Calculated volume per atom and lattice parameter b for crystals of space group P2

Below are volume per atom and lattice parameter b of 7 crystals of space group P2. All values were calculated in CP2K with optB88-vdW.

| crystal | volume per atom (Å³) | b (Å) |
|---|---|---|
| Ge3SnO8 | 10.29 | 5.5333 |
| TiNbWSi6 | 14.35 | 6.5492 |
| HfTiWSi6 | 14.79 | 6.6108 |
| ZrTiWSi6 | 14.98 | 6.6360 |
| ScTaCl8 | 25.99 | 7.2260 |
| ZrHfBr4Cl4 | 29.76 | 7.6216 |
| ZrHfBr8 | 32.06 | 7.7714 |

Every crystal holds the same rank in volume per atom as in lattice parameter b. The volume per atom ranges from 10.29 Å³ for Ge3SnO8 to 32.06 Å³ for ZrHfBr8. The 3 crystals that contain titanium have a mean volume per atom of 14.71 Å³, the others one of 24.52 Å³.